A table of maximum zone-centre phonon frequency without LO shift and minimum direct gap for crystals that contain scandium

The table below lists the maximum zone-centre phonon frequency without LO shift and minimum direct gap of 8 crystals that contain scandium, all calculated with rVV10 in the unnamed code.

| crystal | max. phonon at Γ, no LO shift (cm⁻¹) | minimum direct gap (eV) |
|---|---|---|
| ScPbAsBr2 (P-6m2) | 306 | 0.80 |
| Sc2GeS4 (R3m) | 349 | 0.83 |
| Sc3BiTe2Se4 (Cm) | 256 | 0.88 |
| Sc3GeSbSe7 (P3m1) | 267 | 0.90 |
| ScSiSe3 (P-31m) | 544 | 1.14 |
| Sc2Ge2O5 (P-3m1) | 517 | 1.15 |
| ScBN2 (Pmma) | 1182 | 1.24 |
| ScSiSe3 (R-3) | 538 | 1.31 |

A higher maximum zone-centre phonon frequency without LO shift mostly comes with a larger minimum direct gap in this table, though not in every case. Counterexample: ScPbAsBr2, maximum zone-centre phonon frequency without LO shift 306 cm⁻¹, minimum direct gap 0.80 eV, against Sc3BiTe2Se4, maximum zone-centre phonon frequency without LO shift 256 cm⁻¹, minimum direct gap 0.88 eV. The maximum zone-centre phonon frequency without LO shift is higher for ScPbAsBr2, the minimum direct gap smaller. Sc2GeS4 also breaks the pattern relative to Sc3GeSbSe7. With 349 cm⁻¹, its maximum zone-centre phonon frequency without LO shift is higher than the 267 cm⁻¹ of Sc3GeSbSe7, while its minimum direct gap is smaller, at 0.83 eV compared with 0.90 eV. The table spans maximum zone-centre phonon frequency without LO shift values from 256 cm⁻¹ for Sc3BiTe2Se4 up to 1182 cm⁻¹ for ScBN2.